The table below lists the effective electron mass and effective hole mass of 11 crystals that contain selenium, calculated with r2SCAN+D3(BJ) in GPAW.

```
crystal         structure  electron mass (mₑ)  hole mass (mₑ)
BiSbTe2Se            C2/m                0.10           0.126
GaIn5Te3Se3            Cm                0.11           0.214
GaIn2Se3               P1                0.13           0.254
In8TeSe4S3           P3m1                0.14           0.333
Ga5In3Se6S2          P3m1                0.15           0.352
Ga3InTe2SeS            Cm                0.17           0.365
As2Se3               Pnma                0.30           0.764
SnSeS                  Cm                0.38           0.452
Al5Ga3Te3Se3S2         Pm                0.50           0.345
W3MoTe2Se2S4           Pm                0.56           0.944
MoSe2                 R3m                0.62           0.900
```

Crystals with a larger effective hole mass mostly have a larger effective electron mass as well. Ga3InTe2SeS and Al5Ga3Te3Se3S2 go against this. The effective hole mass of Ga3InTe2SeS is larger (0.365 mₑ against 0.345 mₑ), but its effective electron mass is smaller than that of Al5Ga3Te3Se3S2 (0.17 mₑ against 0.50 mₑ). On average, the effective hole mass is 0.304 mₑ for the 5 crystals that contain indium and 0.589 mₑ for the remaining ones.